The volume per atom, formation energy and density of crystals that contain silicon

The entries of the following table give the volume per atom, formation energy and density of 19 crystals that contain silicon, as computed with PBEsol in VASP 6.6.1. The mean atomic mass listed in the table is obtained from the formula, not from the calculations.

```
crystal     structure  volume per atom (Å³)  mean atomic mass (u)  formation energy (eV/atom)  density (g/cm³)
TaPt6SiGe         P-6                 15.45                161.35                     −0.4460             17.3
TaW3Si3Ge        Pmm2                 14.97                111.17                      0.0208             12.3
WMoSi            P3m1                 14.81                102.62                      0.1484             11.5
W2Si3Ge          Aem2                 13.75                 87.43                     −0.3221             10.6
HfNi2Si          Pmma                 13.24                 80.99                     −0.6413             10.2
Ru4SiGe3           R3                 13.80                 81.28                     −0.4004              9.8
ZrHfMo2Si2     Pmc2_1                 16.34                 86.30                     −0.7638              8.8
LaRu3Si2       P6/mmm                 16.33                 83.05                     −0.6494              8.4
Ni3PdSiGe3         Pm                 13.50                 66.06                     −0.4349              8.1
SiGePb2O8        Pmmm                 11.55                 53.59                     −1.3359              7.7
HfV2Si3          Cmmm                 14.06                 60.77                     −0.3714              7.2
Fe3RuSi4           R3                 11.31                 47.62                     −0.6326              7.0
ZrCrSiC           R3m                 13.09                 45.83                     −0.3526              5.8
TiSiGe           C2/c                 14.64                 49.53                     −0.5731              5.6
Ti3NbSi8           Cm                 14.10                 38.43                     −0.6322              4.5
Si6GeSnC6         R3m                 12.18                 30.85                      0.1372              4.2
Mg3AlSi8         R-3m                 18.57                 27.05                      0.0498              2.4
Si3GeO8          Fmm2                 18.51                 23.74                     −2.5519              2.1
TiSiO4            I-4                 20.60                 23.32                     −2.9617              1.9
```

Sorting the crystals by mean atomic mass reveals a general tendency for the density to be higher where the mean atomic mass is higher. A counterexample is provided by ZrHfMo2Si2, whose mean atomic mass of 86.30 u is higher than the 80.99 u of HfNi2Si, while its density of 8.8 g/cm³ is lower than that of HfNi2Si, which is 10.2 g/cm³. Why is ZrHfMo2Si2 less dense than HfNi2Si, when its atoms are heavier? The explanation lies in the volumes: each atom of ZrHfMo2Si2 occupies 16.34 Å³, each atom of HfNi2Si only 13.24 Å³, and since density is mean atomic mass over volume per atom, this difference decides the outcome. Separating the table into the 3 crystals that contain tungsten and the rest gives mean values of the density of 11.5 g/cm³ and 6.9 g/cm³ respectively.